# Phonon-limited resistivity at 300 K and formation energy of crystals of three elements

Here we give calculated phonon-limited resistivity at 300 K and formation energy for 17 crystals of three elements. All values come from r2SCAN runs in the unnamed code.

| crystal | structure | resistivity from phonons at 300 K (μΩ cm) | formation energy (eV/atom) |
|---|---|---|---|
| InCu4Ag | F-43m | 8.0 | 0.01 |
| InCu4Sn | F-43m | 9.0 | 0.04 |
| ScZrN2 | P4/mmm | 10.9 | −2.12 |
| ZrCo2Si2 | I4/mmm | 12.1 | −0.76 |
| ZrNi2Si2 | I4/mmm | 12.5 | −0.85 |
| W2Si3Ge | Amm2 | 12.5 | −0.18 |
| PdRhO2 | R-3m | 13.6 | −0.74 |
| TaNbN2 | P-6 | 15.7 | −1.35 |
| NbV2C | Cmcm | 16.2 | −0.45 |
| ZrTi2C3 | Immm | 18.6 | −0.98 |
| Ta2Al3Ni | R-3m | 21.4 | −0.52 |
| TiTa2W | Heusler | 21.8 | −0.01 |
| ScNiGe | P-62m | 27.9 | −0.81 |
| NbV2Si6 | C222 | 42.5 | −0.46 |
| Ti2W3N5 | P-6m2 | 47.8 | −0.96 |
| NiIrGe | P4/nmm | 68.4 | −0.14 |
| TaMoC2 | P-6 | 84.8 | −0.06 |

The highest phonon-limited resistivity at 300 K in the table belongs to TaMoC2 (84.8 μΩ cm), the lowest to InCu4Ag (8.0 μΩ cm). Here the phonon-limited resistivity at 300 K does not follow the formation energy in any obvious way.